Listed below are the mean nearest-neighbour distance and lattice parameter c of 8 crystals of the WC type. All values were obtained from calculations with r2SCAN in VASP.

| crystal | mean nearest-neighbour distance (Å) | c (Å) |
|---|---|---|
| GaP | 2.5934 | 3.146 |
| AlP | 2.5501 | 3.022 |
| InP | 2.7907 | 3.404 |
| ZrHf | 3.1536 | 5.095 |
| BP | 2.1817 | 2.621 |
| HfS | 2.5999 | 3.427 |
| CoPd | 2.6202 | 4.234 |
| ZrSe | 2.7498 | 3.627 |

Crystals with a larger mean nearest-neighbour distance mostly have a larger lattice parameter c as well. This does not hold for InP and CoPd. The mean nearest-neighbour distance of InP is larger (2.7907 Å against 2.6202 Å), but its lattice parameter c is smaller (3.404 Å against 4.234 Å). In this set, the mean nearest-neighbour distance is largest for ZrHf and smallest for BP, with values of 3.1536 Å and 2.1817 Å.